# Elastic constant C13, density and shear modulus of crystals that contain germanium

Here are the calculated elastic constant C13, density and shear modulus of 14 crystals that contain germanium. Method: PET-MAD-S 1.6, run in UPET 0.3.1.

| crystal | structure | C13 (GPa) | density (g/cm³) | shear modulus (GPa) |
|---|---|---|---|---|
| GeSnPb2C2 | P3m1 | 45.0 | 8.1 | 15 |
| Ge2SnPb3 | P3m1 | 28.1 | 7.2 | 17 |
| Ge2Sn9C | P3m1 | 30.9 | 5.5 | 19 |
| Ge4Pb7C3 | R3m | 38.0 | 8.0 | 24 |
| MgGeSeS | R3m | 35.6 | 4.2 | 27 |
| Si7Ge2Sn7 | P3m1 | 34.7 | 4.6 | 28 |
| VGe2B | P3m1 | 29.6 | 5.7 | 32 |
| GePb6C5 | R3 | 32.2 | 9.1 | 41 |
| SiGe3 | P-4m2 | 49.8 | 4.6 | 42 |
| Si4Ge2SnC3 | R3m | 77.1 | 4.5 | 61 |
| Cd2SiGeO6 | R3 | 107.5 | 6.5 | 65 |
| Zr3Ge3N8 | R-3m | 135.4 | 6.1 | 80 |
| MgCdGe2O6 | R3 | 84.7 | 6.0 | 81 |
| W2MoSi3Ge3 | I4mm | 80.5 | 10.0 | 158 |

Of all crystals here, W2MoSi3Ge3 has the highest shear modulus (158 GPa) and GeSnPb2C2 the lowest shear modulus (15 GPa). Crystals with a higher shear modulus mostly have a higher elastic constant C13 as well. VGe2B is an exception. Its shear modulus is higher than that of GeSnPb2C2 (32 GPa against 15 GPa), but its elastic constant C13 is lower (29.6 GPa against 45.0 GPa). With 80 GPa and 81 GPa, Zr3Ge3N8 and MgCdGe2O6 are nearly equal in shear modulus. Their elastic constant C13 is not: 135.4 GPa versus 84.7 GPa.